## Band gaps of crystals that contain bromine

This page collects calculated band gaps for 10 crystals that contain bromine. The calculations used r2SCAN in Quantum ESPRESSO 7.5. All calculations start from structures relaxed with PBE+D3(BJ). Note on the mass column: these values come from the formulas, not from the calculations.

| crystal | structure | mean atomic mass (u) | band gap (eV) |
|---|---|---|---|
| BeBrCl | Pbam | 41 | 6.2 |
| ZrHfBr2Cl6 | P1 | 64 | 3.6 |
| CuBr | wurtzite | 72 | 1.0 |
| ZrHfBr4Cl4 | P2 | 73 | 3.3 |
| ZrBr4 | P2/c | 82 | 3.1 |
| Hf2BrN2Cl | Pmm2 | 83 | 2.2 |
| WMoP2Br2 | P-6m2 | 84 | 0.0 |
| TiIrBr6 | C2/c | 90 | 0.3 |
| Ir2Br5Cl | Amm2 | 102 | 1.5 |
| AgAuBr2 | P3m1 | 116 | 0.3 |

The band gap ranges from 0.0 eV for WMoP2Br2 to 6.2 eV for BeBrCl. Where the mean atomic mass is higher, the band gap is usually smaller.

ZrBr4 and CuBr go against this tendency. ZrBr4 has the higher mean atomic mass (82 u against 72 u), but its band gap is larger (3.1 eV against 1.0 eV). The tendency also fails for Ir2Br5Cl and WMoP2Br2. Ir2Br5Cl has a higher mean atomic mass than WMoP2Br2 (102 u vs. 84 u). Its band gap, however, is larger than that of WMoP2Br2 (1.5 eV vs. 0.0 eV). Among the entries, 5 contain chlorine. Their band gap averages 3.4 eV, while the other crystals average 0.9 eV.